## Crystals of space group P3m1, calculated formation energy and volume per atom

For 15 crystals of space group P3m1, the formation energy and volume per atom were computed at the PET-OMat-S+D3(BJ) level in UPET and are listed here.

```
crystal,formation energy (eV/atom),volume per atom (Å³)
HfSnS4,-1.124,22.24
Zn3TeSeS,-0.589,23.35
Zn3CdTe2Se2,-0.448,26.91
Al3As2P,-0.458,21.89
Si6GeSn5,0.137,26.22
GaTlTeSe,-0.221,30.12
Ga2Tl2Se3S,-0.327,26.71
Al4Ga2Sb4AsP,-0.155,26.33
Zn2BeSeS2,-0.799,18.62
HfTiSe2S2,-1.371,21.27
ZnCdTe2,-0.349,31.39
La3Sc2InN6,-1.300,14.76
Ga8Se5S3,-0.609,23.30
TiSnS4,-0.940,20.74
SiGe4Sn,0.059,24.40
```

As a tendency, a higher formation energy went with a larger volume per atom in this table. An exception to this was found in Si6GeSn5 compared with ZnCdTe2: 0.137 eV/atom against -0.349 eV/atom for the formation energy, which is higher for Si6GeSn5, but 26.22 Å³ against 31.39 Å³ for the volume per atom, which is smaller for Si6GeSn5. We saw the same kind of deviation for SiGe4Sn and Zn3CdTe2Se2. Here SiGe4Sn showed the higher formation energy (0.059 eV/atom, compared with -0.448 eV/atom for Zn3CdTe2Se2), but the volume per atom computed for SiGe4Sn, 24.40 Å³, was smaller than the 26.91 Å³ computed for Zn3CdTe2Se2. The formation energy was highest for Si6GeSn5 (0.137 eV/atom) and lowest for HfTiSe2S2 (-1.371 eV/atom).